This page collects calculated Young's modulus and maximum zone-centre phonon frequency without LO shift for 14 crystals that contain nickel. The calculations used PET-OMat-S as implemented in UPET 0.3.1.

| crystal | Young's modulus (GPa) | max. phonon at Γ, no LO shift (cm⁻¹) |
|---|---|---|
| Co3Ni2 (C2/m) | 243 | 257.98 |
| Fe3Ni2Rh (P3m1) | 145 | 266.15 |
| Co8NiMo (P3m1) | 214 | 279.65 |
| Co2Ni3Cu2 (R3m) | 211 | 285.17 |
| Ni3Pd (P-3m1) | 167 | 286.93 |
| Al2NiAg (P-6m2) | 105 | 304.67 |
| Ta3NbNi8 (P3m1) | 207 | 380.15 |
| NiRuSi2 (P4mm) | 206 | 386.13 |
| CoNi7Si3Ge (Pm) | 178 | 386.34 |
| Ni2SiGe (Pm) | 144 | 391.32 |
| Ni2PtIrSi4 (Pm) | 217 | 405.79 |
| Fe3CoNi2P3 (Amm2) | 210 | 427.06 |
| Fe2NiO3 (I4/mmm) | 117 | 458.60 |
| Fe2CoNiB2 (Pma2) | 268 | 529.80 |

We see no clear link between the Young's modulus and the maximum zone-centre phonon frequency without LO shift among these crystals.